## Crystals of space group Cm: lattice parameter b and volume per atom

The table lists 6 crystals of space group Cm with their lattice parameter b and volume per atom. We calculate all values with N12 in VASP.

| crystal | b (Å) | volume per atom (Å³) |
|---|---|---|
| Ca3NbVO8 | 5.682 | 13.72 |
| In6Bi2Sb3P | 4.591 | 34.29 |
| In6Sb3As2P | 4.427 | 30.76 |
| HgCdSe2 | 4.349 | 29.06 |
| In6Sb3PN2 | 4.125 | 26.06 |
| Ga4SbAs3 | 4.069 | 24.00 |

The lattice parameter b of Ca3NbVO8 is 5.682 Å. This is the largest value here. The smallest value belongs to Ga4SbAs3, at 4.069 Å. Compare the lattice parameter b with the volume per atom. No clear trend links them in this set.